### Crystals that contain zirconium, calculated band gaps

For 8 crystals that contain zirconium, band gaps were calculated with LDA using GPAW and are tabulated below. All calculations used structures relaxed earlier with r2SCAN+D3(BJ). The mean atomic mass requires no calculation, only the formula.

| crystal | mean atomic mass (u) | band gap (eV) |
|---|---|---|
| ZrSnS4 (P-3m1) | 56.4 | 0.782 |
| ZrHf2Se2S4 (C2/m) | 81.6 | 0.626 |
| Zr2Sn2SeS7 (P3m1) | 60.3 | 0.614 |
| ZrSe2 (P4_2/nmc) | 83.1 | 0.343 |
| Zr2HfSe6 (R-3) | 92.8 | 0.268 |
| ZrHfTe2Se2 (P2/m) | 113.8 | 0.000 |
| Zr2Sn2Se3S5 (Pm) | 68.1 | 0.000 |
| Zr2HfTiSe8 (P2/m) | 86.7 | 0.000 |

The mean band gap is 0.506 eV among the 4 crystals that contain sulfur and 0.153 eV among the others. On the whole, the mean atomic mass is lower where the band gap is larger. Compared with Zr2Sn2Se3S5, ZrSe2 has the larger band gap (0.343 eV against 0.000 eV), yet its mean atomic mass of 83.1 u is higher than the 68.1 u of Zr2Sn2Se3S5.